The following table summarises calculated maximum atomic spin moment and maximum gap near the Fermi level for 14 point defects in crystals that contain oxygen, obtained with PW91 in VASP 6.6.1. All structures entering these calculations had previously been relaxed with PBEsol.

| crystal | crystal structure | defect | max. spin moment of an atom (μB) | max. gap near the Fermi level (eV) |
|---|---|---|---|---|
| GeO2 | P3_221 | 5.56% N | 0.576 | 1.682 |
| BaZrP2O8 | P-3m1 | Ge-doped, cell of 36 atoms | 0.408 | 4.053 |
| Mg2ZnCdO4 | P3m1 | Mg vacancy (site 2 of 2), cell of 31 atoms | 0.368 | 0.978 |
| Sr3ZrTi2O9 | P-3m1 | Bi-doped, cell of 45 atoms | 0.175 | 1.271 |
| CaCO3 | R-3c | 25% Al | 0.264 | 4.126 |
| Ca2GeO4 | P2_1/c | Cl-doped, cell of 28 atoms | 0.275 | 1.913 |
| NaH3SO5 | Cc | 5% N | 0.621 | 3.612 |
| MgSnO3 | R-3 | In-doped, cell of 40 atoms | 0.095 | 2.722 |
| Li2PNO2 | Cmc2_1 | Sn-doped, cell of 36 atoms | 0.207 | 4.310 |
| GaInCu2O4 | P-3m1 | Ga vacancy, cell of 31 atoms | 0.215 | 0.384 |
| ZrHfGe2O8 | I-4 | Ga-doped, cell of 24 atoms | 0.097 | 4.051 |
| BaSrTi2O6 | P4mm | Ti vacancy (site 1 of 2), cell of 29 atoms | 0.544 | 1.739 |
| Mg3Zn2O5 | R-3m | Zn vacancy, cell of 39 atoms | 0.174 | 3.049 |
| Y2TaNbO8 | P1 | P-doped, cell of 24 atoms | 0.219 | 1.007 |

The two ends of the range in maximum atomic spin moment are marked by NaH3SO5 with 5% N, with 0.621 μB, and by In-doped MgSnO3, with 0.095 μB. The maximum atomic spin moment and the maximum gap near the Fermi level do not appear to be related in any consistent way for these crystals. Although the maximum atomic spin moment of Bi-doped Sr3ZrTi2O9 (0.175 μB) is close to that of the Zn vacancy in Mg3Zn2O5 (0.174 μB), the maximum gap near the Fermi level is 1.271 eV for the one and 3.049 eV for the other.